The table lists volume per atom, elastic constant C44 and Debye temperature for 12 elemental crystals, calculated with r2SCAN+rVV10 in VASP.

\begin{tabular}{lrrrr}
\hline
crystal & structure & volume per atom (Å³) & C44 (GPa) & elastic Debye temperature (K) \\
\hline
Ni & fcc & 10.4 & 148.9 & 521 \\
Si & diamond & 20.0 & 82.4 & 660 \\
Os & hcp & 14.0 & 274.1 & 482 \\
Rh & fcc & 13.7 & 202.7 & 511 \\
C & diamond & 5.6 & 590.9 & 2274 \\
Cu & fcc & 11.4 & 97.5 & 379 \\
Pb & diamond & 40.9 & 13.7 & 104 \\
Ir & fcc & 14.2 & 283.9 & 447 \\
Ge & diamond & 22.8 & 67.5 & 373 \\
Al & hcp & 15.9 & 21.0 & 439 \\
Ta & bcc & 18.0 & 79.4 & 260 \\
Sn & diamond & 34.9 & 31.6 & 213 \\
\hline
\end{tabular}

On the whole, elastic constant C44 runs against volume per atom: the larger the volume per atom, the lower the elastic constant C44, with exceptions. Compare Ir and Ni. Ir has a larger volume per atom (14.2 Å³ vs 10.4 Å³), but its elastic constant C44 is higher: 283.9 GPa vs 148.9 GPa. The highest elastic constant C44 belongs to C (590.9 GPa), the lowest elastic constant C44 to Pb (13.7 GPa).